Crystals that contain silicon: density and mean nearest-neighbour distance

Here we look at 10 crystals that contain silicon. Their density and mean nearest-neighbour distance were calculated with PBE in VASP 6.6.1 and are given in the table. The column with the mean atomic mass needs no calculation, since the formula fixes it.

```
crystal    structure  density (g/cm³)  mean nearest-neighbour distance (Å)  mean atomic mass (u)
ZrTiSi2O8         P3             2.25                                1.717                  26.9
Si3GeC2       Cmc2_1             3.75                                1.997                  30.2
Co2NiSi6        Cmcm             4.93                                2.316                  38.3
VInSi2S2        P4mm             4.71                                2.548                  47.7
Hf2NbVSi4       Pmmm             7.94                                2.631                  76.6
NiPtSiGe      Pmn2_1            10.03                                2.393                  88.6
NiPtSi         I-4m2            10.98                                2.401                  94.0
SiGe2Pb           Cm             5.85                                2.515                  95.1
ZnSiPb      P6_3/mmc             7.49                                2.950                 100.2
LaIr3SiGe      P-6m2            12.85                                2.620                 136.0
```

- On the whole, the mean atomic mass goes up with the mean nearest-neighbour distance: where the mean nearest-neighbour distance is larger, the mean atomic mass tends to be higher too.
- Hf2NbVSi4 and SiGe2Pb go against this. Although Hf2NbVSi4 has the larger mean nearest-neighbour distance of the two, 2.631 Å against 2.515 Å, its mean atomic mass is lower, 76.6 u against 95.1 u.
- The largest mean nearest-neighbour distance belongs to ZnSiPb (2.950 Å). The smallest mean nearest-neighbour distance belongs to ZrTiSi2O8 (1.717 Å).